**Data brief on crystals of space group P3m1: mean nearest-neighbour distance and elastic constant C33**

For 13 crystals of space group P3m1, I give the mean nearest-neighbour distance and elastic constant C33 below. These are calculated values, obtained with EAM as implemented in LAMMPS. Unlike the other columns, the mean atomic mass follows from the formula alone.

| crystal | mean atomic mass (u) | mean nearest-neighbour distance (Å) | C33 (GPa) |
|---|---|---|---|
| FeNiPt2 | 126 | 2.52 | 272 |
| Co3PdPt2 | 112 | 2.58 | 320 |
| NiCuPt | 106 | 2.53 | 251 |
| Fe2PdPt | 103 | 2.56 | 238 |
| FeNiPt | 103 | 2.51 | 261 |
| NiAg | 83 | 2.60 | 201 |
| Ti2TaCu3 | 78 | 2.69 | 175 |
| AlCuAg2 | 77 | 2.74 | 149 |
| CoCu5Ag2 | 74 | 2.58 | 213 |
| Co5Ni4Pt | 72 | 2.49 | 299 |
| Ti2Cu3Ag | 66 | 2.68 | 190 |
| Co9Cu5 | 61 | 2.51 | 289 |
| Fe2NiCu | 58 | 2.53 | 241 |

Where the elastic constant C33 is higher, the mean nearest-neighbour distance is usually smaller. Compare Co3PdPt2 with FeNiPt: Co3PdPt2 has the higher elastic constant C33 (320 GPa versus 261 GPa), but a mean nearest-neighbour distance (2.58 Å) that is larger than that of FeNiPt (2.51 Å).